Below, 6 crystals that contain chromium are listed together with their maximum atomic spin moment and degree of spin polarisation near the Fermi level, which were obtained from RPBE calculations in Quantum ESPRESSO. The structures used here had been relaxed beforehand with PBE. It should be kept in mind that the mean atomic mass is given by the formula alone.

| crystal | structure | max. spin moment of an atom (μB) | mean atomic mass (u) | degree of spin polarisation (%) |
|---|---|---|---|---|
| ZrTiCrN3 | P3m1 | 2.0 | 38.9 | 4.1 |
| HfTiCrN3 | P3m1 | 1.9 | 53.4 | 4.2 |
| CrAs | Pnma | 2.4 | 63.5 | 10.5 |
| TiCrMoN3 | P3m1 | 2.1 | 39.6 | 20.5 |
| CrAuTe2 | P-3m1 | 3.3 | 126.0 | 31.9 |
| CrAuSe2 | P-3m1 | 3.1 | 101.7 | 41.4 |

A tendency is seen for the degree of spin polarisation near the Fermi level to rise with the maximum atomic spin moment: a larger maximum atomic spin moment mostly goes with a higher degree of spin polarisation near the Fermi level. An exception is found in ZrTiCrN3 and HfTiCrN3: the maximum atomic spin moment of ZrTiCrN3 is larger (2.0 μB against 1.9 μB), yet its degree of spin polarisation near the Fermi level is lower (4.1 % against 4.2 %). For CrAuSe2 a degree of spin polarisation near the Fermi level of 41.4 % was obtained, the highest in the set, and for ZrTiCrN3 one of 4.1 %, the lowest.